### The substitution energy, distance to the site's neighbours and change in volume per atom of point defects in crystals that contain molybdenum

Here are 13 point defects in crystals that contain molybdenum, each with its substitution energy, distance to the site's neighbours and change in volume per atom as calculated using r2SCAN in the unnamed code.

| crystal | crystal structure | defect | substitution energy (eV) | mean distance to neighbours (Å) | change in volume (%) |
|---|---|---|---|---|---|
| MoSiGe | I4mm | Ga-doped, cell of 27 atoms | 0.38 | 2.69 | 0.653 |
| Mo3Te4 | R-3 | P-doped, cell of 28 atoms | 0.94 | 2.43 | -1.406 |
| NiMoO4 | P2/c | Fe-doped, cell of 24 atoms | -0.46 | 2.04 | 0.671 |
| W3MoO12 | P4 | Ta-doped, cell of 32 atoms | -0.22 | 1.92 | 4.422 |
| Al5Mo | R-3c | Zn-doped, cell of 36 atoms | 0.23 | 2.78 | -0.086 |
| Mo6SnS8 | R-3 | Cl-doped, cell of 30 atoms | -0.45 | 2.47 | 0.501 |
| Ir3Mo | P6_3/mmc | Ni-doped, cell of 24 atoms | 0.58 | 2.71 | -0.838 |
| HfMoAs4 | Cm | Zn-doped, cell of 36 atoms | 1.03 | 2.92 | -0.036 |
| ReMoO6 | P4mm | Nb-doped, cell of 32 atoms | -2.14 | 1.98 | 1.953 |
| Re3MoO12 | P4/mmm | F-doped, cell of 32 atoms | -1.08 | 1.98 | 0.499 |
| MoSiC | I4mm | Ga-doped, cell of 27 atoms | -2.17 | 2.58 | 2.729 |
| NbMoN2 | P-6m2 | Ta-doped, cell of 32 atoms | 0.03 | 2.20 | -0.028 |
| PtIrMo6 | Pm-3 | Ag-doped, cell of 32 atoms | 2.10 | 2.80 | 0.245 |

Of all the crystals here, Ag-doped PtIrMo6 has the highest substitution energy, at 2.10 eV, and Ga-doped MoSiC the lowest substitution energy, at -2.17 eV. The substitution energy and the change in volume per atom pull in opposite directions for most of these crystals, a higher substitution energy generally coming with a smaller change in volume per atom. The comparison of Ta-doped W3MoO12 with F-doped Re3MoO12 goes against the trend. With -0.22 eV to -1.08 eV, Ta-doped W3MoO12 has the higher substitution energy, but with 4.422 % to 0.499 %, its change in volume per atom is the larger of the two. A mean substitution energy of -0.98 eV for the 4 crystals that contain oxygen compares with 0.30 eV for all the others.

All defects considered are neutral. Their energies are given for atoms swapped with the pure elements.